Calculated formation energy, transverse speed of sound and Poisson's ratio of crystals that contain arsenic

For 11 crystals that contain arsenic, the formation energy, transverse speed of sound and Poisson's ratio were calculated with PBEsol, using GPAW, and are collected in the table below.

| crystal | structure | formation energy (eV/atom) | transverse speed of sound (km/s) | Poisson's ratio |
|---|---|---|---|---|
| NaAs | P2_12_12_1 | -0.362 | 1.62 | 0.339 |
| CdPbAs2 | I-42d | 0.063 | 1.71 | 0.328 |
| K2Na2AsCl | Pmn2_1 | -0.830 | 1.71 | 0.291 |
| K4CdAsP | R3m | -0.368 | 1.84 | 0.289 |
| Sr2AsBr | R-3m | -1.644 | 2.09 | 0.246 |
| Ca2AsBr | R-3m | -1.616 | 2.44 | 0.249 |
| In3AsP2 | P3m1 | -0.210 | 2.46 | 0.293 |
| Ga2SbAs | Pmn2_1 | -0.202 | 2.53 | 0.255 |
| Ga5InAs6 | P3m1 | -0.279 | 2.63 | 0.266 |
| Al3SbAsP | P3m1 | -0.323 | 3.20 | 0.273 |
| BeGeAsP | I2_12_12_1 | -0.216 | 3.72 | 0.215 |

- The highest Poisson's ratio belongs to NaAs, at 0.339. The lowest Poisson's ratio belongs to BeGeAsP, at 0.215.
- As a tendency, a higher Poisson's ratio goes with a lower transverse speed of sound. A few crystals may depart from it.
- An exception can be seen in Al3SbAsP and Sr2AsBr. With a Poisson's ratio of 0.273 against 0.246, Al3SbAsP has the higher Poisson's ratio, and still its transverse speed of sound is higher: 3.20 km/s against 2.09 km/s for Sr2AsBr.
- Another case is In3AsP2 against K4CdAsP. With 0.293, In3AsP2 has a higher Poisson's ratio than K4CdAsP, which has 0.289. Even so, the transverse speed of sound of In3AsP2, 2.46 km/s, is higher than that of K4CdAsP, 1.84 km/s.